The table that follows gives calculated values of outward shift of the neighbours and maximum shift of a host atom for 8 point defects in crystals that contain tellurium. All calculations were run in the unnamed code with rVV10.

| crystal | crystal structure | defect | mean outward shift of neighbours (Å) | max. shift of a host atom (Å) |
|---|---|---|---|---|
| GeSb2Te2Se2 | – | Ge vacancy, sheet, cell of 27 atoms | -0.12 | 1.0 |
| W2TeSe3 | Imm2 | Te-on-W antisite (site 2 of 3), cell of 24 atoms | 0.25 | 0.6 |
| TaWTeSe3 | P3m1 | Te-on-Ta antisite, cell of 24 atoms | 0.18 | 0.2 |
| Pt5Te2Se8 | P-3m1 | Se-on-Pt antisite (site 1 of 3), cell of 45 atoms | 0.15 | 0.2 |
| Ge2As2Te5 | P-3m1 | Te-on-Ge antisite, cell of 36 atoms | 0.12 | 0.1 |
| Pb2Bi2Te5 | P-3m1 | Te-on-Bi antisite, cell of 36 atoms | 0.10 | 0.3 |
| GeBi2Te4 | R-3m | Bi-on-Te antisite (3-fold site), cell of 28 atoms | -0.11 | 0.1 |
| GeBi2Sb2Te7 | P3m1 | Sb-on-Ge antisite, cell of 48 atoms | 0.07 | 0.1 |

No crystal in the table exceeds the Te-on-W antisite in W2TeSe3 in outward shift of the neighbours (0.25 Å), and none falls below the Ge vacancy in GeSb2Te2Se2 (-0.12 Å). Across these crystals, outward shift of the neighbours and maximum shift of a host atom appear to vary independently of one another.